**Densities of states near the Fermi level of crystals of space group P-6m2**

Table entries give the densities of states near the Fermi level for 15 crystals of space group P-6m2. These values come from PBEsol calculations carried out in CP2K. Before these calculations, all structures were relaxed with PBE+D3(BJ). Mean atomic masses are taken from the formula of each crystal.

| crystal | DOS within 0.2 eV of the Fermi level (states/eV per atom) | mean atomic mass (u) |
|---|---|---|
| NbFeS4 | 0.898 | 46.17 |
| NbMoS4 | 0.427 | 52.85 |
| TaAlS4 | 0.895 | 56.03 |
| ReMoS4 | 0.554 | 68.40 |
| PtMoS4 | 0.525 | 69.88 |
| ReWS4 | 0.570 | 83.05 |
| VTeSe | 0.638 | 85.84 |
| TiWSe4 | 0.238 | 91.27 |
| VWSe4 | 0.269 | 91.78 |
| TaWSe2S2 | 0.458 | 97.81 |
| TaReSe2S2 | 0.770 | 98.20 |
| ReWSe2S2 | 0.364 | 98.69 |
| TaTeS | 1.081 | 113.54 |
| ReTeS | 0.811 | 115.29 |
| ReTeSe | 0.901 | 130.93 |

Knowing the mean atomic mass of a crystal in this table says little about its density of states near the Fermi level. Among the 5 entries that contain tungsten, the mean density of states near the Fermi level is 0.380 states/eV per atom. Among the other entries, it is 0.750 states/eV per atom.